## Mean nearest-neighbour distance and density of crystals of space group P4/mmm

The mean nearest-neighbour distance and density shown for these 17 crystals of space group P4/mmm are calculated values, obtained with LDA in SIESTA. The mean atomic mass is not a calculated result. It follows directly from the chemical formula.

| crystal | mean nearest-neighbour distance (Å) | mean atomic mass (u) | density (g/cm³) |
|---|---|---|---|
| TiAlN2 | 2.05 | 25.7 | 4.869 |
| InH2F | 1.94 | 34.0 | 3.772 |
| MgCdF4 | 2.18 | 35.5 | 5.272 |
| ScGaN2 | 2.17 | 35.7 | 5.771 |
| MnSi2 | 2.32 | 37.0 | 4.819 |
| BaNaZr2O6 | 2.23 | 43.9 | 5.172 |
| LiInO | 2.13 | 45.9 | 5.952 |
| WMoO6 | 1.89 | 47.0 | 5.774 |
| Re2MoO9 | 1.86 | 51.0 | 6.491 |
| Al2CoAg | 2.52 | 55.2 | 6.935 |
| V3Mo | 2.58 | 62.2 | 7.799 |
| HfSn3O6 | 2.19 | 63.1 | 7.858 |
| BaSnSO2 | 2.36 | 64.0 | 6.061 |
| V3W | 2.59 | 84.2 | 10.455 |
| TaWC2 | 2.18 | 97.2 | 15.470 |
| InAg6Si | 2.82 | 98.8 | 9.891 |
| InCu2Au | 2.70 | 109.7 | 12.512 |

At the top stands InAg6Si, whose mean nearest-neighbour distance of 2.82 Å is the largest in the table. At the other end lies Re2MoO9, at 1.86 Å. Where the mean atomic mass is higher, the mean nearest-neighbour distance is usually larger too.

Re2MoO9 and MgCdF4 do not fit the pattern. The mean atomic mass of Re2MoO9, 51.0 u, is higher than that of MgCdF4, 35.5 u, but its mean nearest-neighbour distance is smaller: 1.86 Å versus 2.18 Å. TaWC2 and Al2CoAg break the pattern as well. At 97.2 u, TaWC2 has the higher mean atomic mass of the two, compared with 55.2 u for Al2CoAg, and its mean nearest-neighbour distance is nevertheless smaller, at 2.18 Å against 2.52 Å. Compare TaWC2 and InAg6Si: nearly equal in mean atomic mass (97.2 u and 98.8 u), they differ clearly in mean nearest-neighbour distance (2.18 Å and 2.82 Å).